Listed below are change in volume per atom and maximum gap near the Fermi level for 12 point defects in crystals that contain gallium. None of the values is measured, since all come from PBE calculations in the unnamed code.

| crystal | crystal structure | defect | change in volume (%) | max. gap near the Fermi level (eV) |
|---|---|---|---|---|
| ScGaIn2O6 | R3 | Ge-doped, cell of 40 atoms | 0.8 | 2.0 |
| Sc3GaN4 | R-3m | C-doped, cell of 32 atoms | 0.8 | 0.4 |
| Al4GaP5 | Imm2 | Ge-doped, cell of 30 atoms | 0.4 | 1.6 |
| GaInO3 | R-3 | F-doped, cell of 40 atoms | 1.7 | 1.3 |
| Al2GaInSb4 | P-4m2 | 6.25% Ge | -1.3 | 0.2 |
| Ga3As2P | I-4m2 | Ge-doped, cell of 30 atoms | 0.2 | 0.5 |
| Ga2O3 | C2/m | P-doped, cell of 30 atoms | 7.0 | 1.3 |
| Ga3InO6 | Cm | 8.33% Si | 0.4 | 1.6 |
| Ga2HgS4 | I-4 | Zn-doped, cell of 35 atoms | -1.8 | 1.7 |
| Ga4As3P | R3m | Sn-doped, −0.5% biaxial strain in the (0001) plane, cell of 32 atoms | 1.4 | 0.3 |
| AlGa3P4 | Amm2 | Sn-doped, cell of 32 atoms | 2.0 | 1.3 |
| GaAlN2 | R-3m | 6.25% Ge | 0.7 | 1.6 |

Of the crystals listed, P-doped Ga2O3 has the largest change in volume per atom, at 7.0 %. The smallest change in volume per atom belongs to Zn-doped Ga2HgS4, at -1.8 %. Knowing the change in volume per atom of a crystal in this table says little about its maximum gap near the Fermi level. Averaged over the 4 crystals that contain oxygen, the change in volume per atom is 2.5 %. For the rest of the table the mean is 0.3 %.